Calculations with WC in FLEUR were carried out for 12 crystals of two elements. The table lists the resulting minimum direct gaps. Before these calculations, all structures were relaxed with r2SCAN. Unlike the other columns, the mean atomic mass came directly from the composition.

| crystal | structure | mean atomic mass (u) | minimum direct gap (eV) |
|---|---|---|---|
| BeO | P4_2/mnm | 13 | 7.107 |
| KCl | rock salt | 37 | 5.125 |
| RbCl | rock salt | 60 | 4.919 |
| LiBr | rock salt | 43 | 4.796 |
| ZrO2 | I4_1/amd | 41 | 4.088 |
| La2O3 | R-3c | 65 | 3.927 |
| MgH2 | Pbcn | 9 | 3.602 |
| BaH2 | Pnma | 46 | 3.215 |
| GaN | P4_2/mnm | 42 | 1.846 |
| Pb3O4 | Pbam | 98 | 1.573 |
| OsAs2 | Pnnm | 113 | 0.907 |
| RuAs2 | Pnnm | 84 | 0.774 |

- The upper end of the minimum direct gap range was 7.107 eV, for BeO. The lower end was 0.774 eV, for RuAs2.
- As a rule, where the mean atomic mass was higher, the minimum direct gap was smaller.
- RbCl and MgH2 went against this trend. RbCl had the higher mean atomic mass of the two (60 u against 9 u), yet its minimum direct gap was larger: 4.919 eV against 3.602 eV.